### Computed values for crystals that contain hafnium: Debye temperature and longitudinal speed of sound

These are my MACE-MPA-0 results from MACE 0.3.16 for 14 crystals that contain hafnium, listing the Debye temperature and longitudinal speed of sound of each.

```
crystal                elastic Debye temperature (K)  longitudinal speed of sound (km/s)
ZrHfGe2O8 (Pm)                                   384                                4.84
ZrHfMoN3 (Imm2)                                  440                                6.13
HfMoGe (I4mm)                                    322                                4.93
Zr3HfSi2C2 (Pm)                                  450                                5.90
HfO2 (Pa-3)                                      474                                6.11
HfTaC2 (P4/nmm)                                  596                                6.87
HfV3Se8 (P1)                                     231                                3.56
HfNb3C4 (Pmmn)                                   582                                7.46
Hf2VCo (P4/mmm)                                  287                                4.12
ZrHfGe2O8 (P422)                                 495                                6.74
Hf3Si2Ge2SnO16 (Pmm2)                            594                                7.09
HfRhSi (P-62m)                                   375                                5.33
HfTaNb2C4 (C2/m)                                 634                                7.49
HfSi4C5 (I-4)                                    595                                7.72
```

Of all the entries, HfTaNb2C4 comes out with the highest Debye temperature (634 K), while the lowest Debye temperature belongs to HfV3Se8 (231 K). Crystals with a higher longitudinal speed of sound mostly have a higher Debye temperature as well, though not in every case.

It doesn't hold for every pair. For HfNb3C4 I get a longitudinal speed of sound of 7.46 km/s and a Debye temperature of 582 K, for HfTaC2 a longitudinal speed of sound of 6.87 km/s and a Debye temperature of 596 K, so HfNb3C4 has the higher longitudinal speed of sound but its Debye temperature is lower. Taking only the 5 crystals that contain carbon, the average Debye temperature is 571 K. The remaining crystals average 400 K.